15 crystals that contain sulfur listed. Their shear modulus, effective hole mass, longitudinal speed of sound and effective electron mass were calculated with PBE, run in Quantum ESPRESSO 7.5.

| crystal | structure | shear modulus (GPa) | hole mass (mₑ) | longitudinal speed of sound (km/s) | electron mass (mₑ) |
|---|---|---|---|---|---|
| VCu3SeS3 | R3m | 24 | 0.695 | 4.18 | 1.74 |
| VCu3Se3S | R3m | 22 | 0.598 | 3.68 | 1.61 |
| PtSn3S8 | R-3m | 26 | 1.579 | 4.01 | 0.53 |
| BaS | rock salt | 24 | 0.591 | 4.21 | 0.45 |
| Li4SeS | R-3m | 29 | 0.644 | 5.75 | 0.39 |
| Be3HgS4 | P3m1 | 44 | 0.689 | 5.58 | 0.34 |
| Al2CuAgS4 | I-4 | 27 | 0.866 | 5.46 | 0.21 |
| Mg3HgS4 | P3m1 | 18 | 0.473 | 4.73 | 0.20 |
| ZnBeCdS3 | P3m1 | 28 | 0.505 | 5.16 | 0.20 |
| ZnS | wurtzite | 33 | 0.434 | 5.26 | 0.17 |
| Ba3MgS4 | Pm-3m | 26 | 0.485 | 4.53 | 0.17 |
| ZnAlInS4 | R3m | 27 | 0.991 | 5.39 | 0.16 |
| MgZn2HgS4 | P3m1 | 22 | 0.435 | 4.48 | 0.15 |
| CdS | zinc blende | 17 | 0.282 | 4.09 | 0.12 |
| Zn2CdHgS4 | P3m1 | 22 | 0.300 | 4.14 | 0.10 |

Shear modulus runs from 17 GPa for CdS up to 44 GPa for Be3HgS4. Crystals with a higher shear modulus mostly have a higher longitudinal speed of sound too. Not without exceptions. Compare PtSn3S8 and Mg3HgS4. PtSn3S8 has the higher shear modulus, 26 GPa against 18 GPa. But its longitudinal speed of sound is lower, 4.01 km/s against 4.73 km/s.